### Table: degree of spin polarisation near the Fermi level, lattice parameter b and lattice parameter a of crystals of space group P2/m that contain nitrogen

The table lists degree of spin polarisation near the Fermi level, lattice parameter b and lattice parameter a for 8 crystals of space group P2/m that contain nitrogen. All values were calculated with PBE in VASP.

```json
[
  {"crystal": "ZrHfCr2N4", "degree of spin polarisation (%)": 81.51, "b (Å)": 3.16, "a (Å)": 5.104},
  {"crystal": "HfCr2AlN4", "degree of spin polarisation (%)": 81.47, "b (Å)": 3.04, "a (Å)": 5.118},
  {"crystal": "HfTiCr2N4", "degree of spin polarisation (%)": 70.28, "b (Å)": 3.09, "a (Å)": 5.066},
  {"crystal": "Hf2TiCrN4", "degree of spin polarisation (%)": 14.68, "b (Å)": 3.14, "a (Å)": 5.255},
  {"crystal": "Hf2TiVN4", "degree of spin polarisation (%)": 7.65, "b (Å)": 3.13, "a (Å)": 5.307},
  {"crystal": "CrMo3N4", "degree of spin polarisation (%)": 1.94, "b (Å)": 2.83, "a (Å)": 4.899},
  {"crystal": "FeMo3N4", "degree of spin polarisation (%)": 1.60, "b (Å)": 2.84, "a (Å)": 4.943},
  {"crystal": "MnMo3N4", "degree of spin polarisation (%)": 0.03, "b (Å)": 2.84, "a (Å)": 4.893}
]
```

The lattice parameter a ranges from 4.893 Å for MnMo3N4 to 5.307 Å for Hf2TiVN4. There is a tendency here. A larger lattice parameter b mostly means a larger lattice parameter a. ZrHfCr2N4 and Hf2TiVN4 are one exception. The lattice parameter b of ZrHfCr2N4 is larger (3.16 Å against 3.13 Å). But its lattice parameter a is smaller (5.104 Å against 5.307 Å). The mean lattice parameter a is 4.912 Å for the 3 crystals that contain molybdenum, and 5.170 Å for the others.

These calculations do not show whether all of these crystals can be made. Some exist only on paper.